Calculations with r2SCAN in VASP provide the electron affinity, minimum direct gap and ionisation energy of 16 films that contain selenium, which are given in the table below. All structures were first relaxed with PBEsol, and the calculations were then performed on them.

```
crystal            crystal structure                     film  electron affinity (eV)  minimum direct gap (eV)  ionisation energy (eV)
Ti3Sn3Se2S10(110)                  –   8 Å, Se at the surface                     5.5                     0.80                     6.3
TeSe2(10-11)                       –  10 Å, Se at the surface                     4.8                     0.34                     5.2
OsSe2(001)                      Pa-3                    8.9 Å                     4.5                     0.40                     4.9
Ge3TeSeS(010)                     Cm                    5.9 Å                     4.2                     0.77                     4.8
LaBiSe2O(101)                 P4/nmm                    7.9 Å                     4.1                     0.27                     4.4
MgCd2Se3(100)                  I-4m2                   10.7 Å                     4.0                     2.11                     6.1
Ge2SnTe2Se(010)                   Cm                    4.2 Å                     3.9                     0.79                     4.6
SnPbSeS(11-20)                   R3m                    6.3 Å                     3.9                     0.73                     4.3
Pb5TeSe4(100)                   C2/m                   12.6 Å                     3.8                     0.86                     4.7
Mg2SeS(11-20)                   R-3m                    5.6 Å                     3.8                     0.96                     4.8
Cd5Te4Se(010)                    R3m                    9.1 Å                     3.7                     1.84                     5.6
Zn6Te5Se(100)                     C2                    6.4 Å                     3.6                     1.90                     5.5
LiBiTeSe(100)                 Pmn2_1                    4.4 Å                     3.6                     1.48                     5.1
Cd2HgTe2Se(11-20)               P3m1                    4.5 Å                     3.5                     2.05                     5.5
SnPbTeSe(11-20)                  R3m                    4.4 Å                     3.5                     1.36                     4.8
Mg3TeSeS(100)                   Imm2                    8.5 Å                     3.1                     2.76                     5.8
```

The largest electron affinity is found for Ti3Sn3Se2S10(110) and the smallest for Mg3TeSeS(100). In general, a larger minimum direct gap goes together with a smaller electron affinity. Not every pair follows this pattern. For MgCd2Se3(100) the minimum direct gap is 2.11 eV and for SnPbTeSe(11-20) it is 1.36 eV, so MgCd2Se3(100) has the larger minimum direct gap, yet the electron affinity of MgCd2Se3(100), 4.0 eV, is larger than the 3.5 eV of SnPbTeSe(11-20). Ti3Sn3Se2S10(110) (minimum direct gap 0.80 eV, electron affinity 5.5 eV) and Ge2SnTe2Se(010) (minimum direct gap 0.79 eV, electron affinity 3.9 eV) agree closely in the first property and differ clearly in the second.